### Shear modulus, transverse speed of sound and bulk modulus in crystals that contain titanium

For 14 crystals that contain titanium, the table gives the shear modulus, transverse speed of sound and bulk modulus as calculated with MACE-MPA-0 in MACE 0.3.16.

| crystal | shear modulus (GPa) | transverse speed of sound (km/s) | bulk modulus (GPa) |
|---|---|---|---|
| TiNbW2C4 (Pmm2) | 140 | 3.595 | 359.1 |
| HfTiV2O8 (Pm) | 23 | 2.533 | 77.2 |
| TiRh3 (Cu3Au type) | 113 | 3.320 | 223.3 |
| Ti4Si3Ge (Fmmm) | 42 | 2.958 | 118.7 |
| Ti2Co7Mo4 (R3m) | 79 | 2.968 | 201.8 |
| Ba2CaTi3O9 (Cmm2) | 46 | 3.025 | 79.6 |
| TiSi2SnO8 (Pm) | 133 | 5.165 | 223.1 |
| Ba2TiSnO6 (Fm-3m) | 93 | 3.783 | 143.8 |
| ZrTi5O6 (P-62m) | 62 | 3.344 | 174.8 |
| Hf2Ti4SiGeO16 (I222) | 58 | 3.313 | 175.9 |
| HfTiSi2Ge2 (C2) | 87 | 3.433 | 139.5 |
| Ti2TaNbO8 (Pmmm) | 80 | 3.643 | 198.6 |
| ZrHfTiN3 (P3m1) | 136 | 3.910 | 260.0 |
| BaCaTi2O6 (P4mm) | 49 | 3.195 | 81.4 |

TiNbW2C4 has the highest bulk modulus in the table, 359.1 GPa, and HfTiV2O8 has the lowest bulk modulus, 77.2 GPa. Where the bulk modulus is higher, the shear modulus tends to be higher too.

Ti2Co7Mo4 and Ba2TiSnO6 break the tendency. The bulk modulus is higher for Ti2Co7Mo4 (201.8 GPa, against 143.8 GPa), while the shear modulus is lower for Ti2Co7Mo4 (79 GPa, against 93 GPa). The mean bulk modulus comes to 101.6 GPa for the 3 crystals that contain barium, against 195.6 GPa for the rest.